Films with (110) faces that contain nickel compared by surface energy, work function and density of states near the Fermi level

For 8 films with (110) faces that contain nickel we calculated surface energy, work function and density of states near the Fermi level with PBE, using GPAW, and collected the results in the table.

```
crystal,crystal structure,film,surface energy (J/m²),work function (eV),DOS within 0.2 eV of the Fermi level (states/eV per atom)
MnNi2Si(110),Heusler,4.0 Å,1.469,4.361,0.6
Ni2AuSn(110),Heusler,4.4 Å,0.984,4.585,0.7
BaNi2As2(110),C2/m,11.8 Å,0.574,4.121,0.6
VNiPt(110),Imm2,8.7 Å,2.064,4.988,1.2
MnFeNi2(110),P4/mmm,3.7 Å,2.030,4.529,1.0
ZrNi(110),Cmcm,12.5 Å,1.942,2.966,0.8
AlNiCu(110),half-Heusler,5.9 Å,1.204,4.441,0.4
TiAlNiRu(110),P4mm,6.5 Å,1.873,4.552,0.5
```

Of all entries, VNiPt(110) has the highest density of states near the Fermi level (1.2 states/eV per atom) and AlNiCu(110) the lowest density of states near the Fermi level (0.4 states/eV per atom). There is a tendency for the density of states near the Fermi level to be higher in crystals whose surface energy is higher. An exception appears with TiAlNiRu(110) (surface energy 1.873 J/m², density of states near the Fermi level 0.5 states/eV per atom) and Ni2AuSn(110) (surface energy 0.984 J/m², density of states near the Fermi level 0.7 states/eV per atom): the crystal with the higher surface energy, TiAlNiRu(110), has the lower density of states near the Fermi level.